Calculated values of density and effective electron mass follow for 6 crystals of space group R-3m that contain sulfur. Method: HSE06+D3. Program: VASP 6.6.1.

<table>
<tr><th>crystal</th><th>density (g/cm³)</th><th>electron mass (mₑ)</th></tr>
<tr><td>As2Te2S</td><td>5.8</td><td>0.11</td></tr>
<tr><td>InS</td><td>4.5</td><td>0.20</td></tr>
<tr><td>GaS</td><td>3.8</td><td>0.52</td></tr>
<tr><td>La2Te2S</td><td>5.3</td><td>0.53</td></tr>
<tr><td>SnS2</td><td>4.3</td><td>0.54</td></tr>
<tr><td>CS14</td><td>1.8</td><td>0.67</td></tr>
</table>

Broadly, as the effective electron mass rises here, the density falls. Not every pair follows the tendency. La2Te2S has a larger effective electron mass than InS (0.53 mₑ and 0.20 mₑ), but its density is higher (5.3 g/cm³ and 4.5 g/cm³). The density ranges from 1.8 g/cm³ for CS14 to 5.8 g/cm³ for As2Te2S.